### Calculated maximum atomic spin moment and maximum gap near the Fermi level of lead-doped crystals

The following table covers 9 lead-doped crystals. The maximum atomic spin moment and maximum gap near the Fermi level given there were calculated in SIESTA with PBEsol.

| crystal | crystal structure | defect | max. spin moment of an atom (μB) | max. gap near the Fermi level (eV) |
|---|---|---|---|---|
| NaCoCl3 | Cmcm | Pb-doped, cell of 30 atoms | 2.40 | 0.51 |
| LiHS | Ama2 | Pb-doped, cell of 48 atoms | 0.46 | 2.02 |
| LuAgO2 | R-3m | Pb-doped, cell of 28 atoms | 0.36 | 1.66 |
| LiGaSeS | Pmn2_1 | Pb-doped, cell of 32 atoms | 0.34 | 0.86 |
| ScAl2InO6 | R3 | Pb-doped, cell of 40 atoms | 0.25 | 1.89 |
| ScGa2InO6 | R3 | Pb-doped, cell of 40 atoms | 0.21 | 1.37 |
| LiAlO2 | P3m1 | Pb-doped, cell of 36 atoms | 0.20 | 3.27 |
| Na3CaYSe4 | P-43m | Pb-doped, cell of 36 atoms | 0.16 | 2.57 |
| ScAuO2 | R-3m | Pb-doped, cell of 28 atoms | 0.09 | 2.30 |

The maximum atomic spin moment ranges from 0.09 μB for Pb-doped ScAuO2 to 2.40 μB for Pb-doped NaCoCl3. There is a general tendency for the maximum atomic spin moment to be smaller where the maximum gap near the Fermi level is larger.

An exception can be seen in Pb-doped LiHS, whose maximum gap near the Fermi level (2.02 eV) is larger than that of Pb-doped ScGa2InO6 (1.37 eV), while its maximum atomic spin moment (0.46 μB) is larger than that of Pb-doped ScGa2InO6 (0.21 μB). Of the crystals in the table, 5 contain oxygen. Their mean maximum atomic spin moment is 0.22 μB, while that of the others is 0.84 μB.